## Worked example: band gap, effective electron mass and minimum optical phonon frequency of crystals that contain phosphorus

For this exercise we calculated the band gap, effective electron mass and minimum optical phonon frequency of 8 crystals that contain phosphorus with PBEsol, using Quantum ESPRESSO, and collected the results in the table.

```
crystal           band gap (eV)  electron mass (mₑ)  min. optical phonon at Γ (cm⁻¹)
B3PN2 (Imm2)              0.472                 0.3                            358.3
Al2PN (Pmc2_1)            0.487                 0.2                            130.3
InP (wurtzite)            0.624                 0.1                             49.9
Al2BAs2P (I-4m2)          0.641                 0.4                            103.3
ScGaAsP (R3m)             0.689                 0.5                             44.1
Mg3P2 (Pn-3m)             0.985                 0.3                            -44.1
AlPSe4 (I-4)              1.051                 0.5                             55.5
Ca3PF3 (Pm-3m)            2.180                 0.6                           -152.5
```

No crystal in the table exceeds B3PN2 in minimum optical phonon frequency (358.3 cm⁻¹), and none falls below Ca3PF3 (-152.5 cm⁻¹). Compare the minimum optical phonon frequency with the band gap: where the first is higher, the second is usually smaller. AlPSe4 and ScGaAsP go against this. The minimum optical phonon frequency is higher for AlPSe4 (55.5 cm⁻¹) than for ScGaAsP (44.1 cm⁻¹), whereas the band gap of AlPSe4, 1.051 eV, is larger than that of ScGaAsP, 0.689 eV.

In the table of phonon frequencies, a negative value stands for an imaginary frequency. Whenever one appears, the structure is not stable in this form.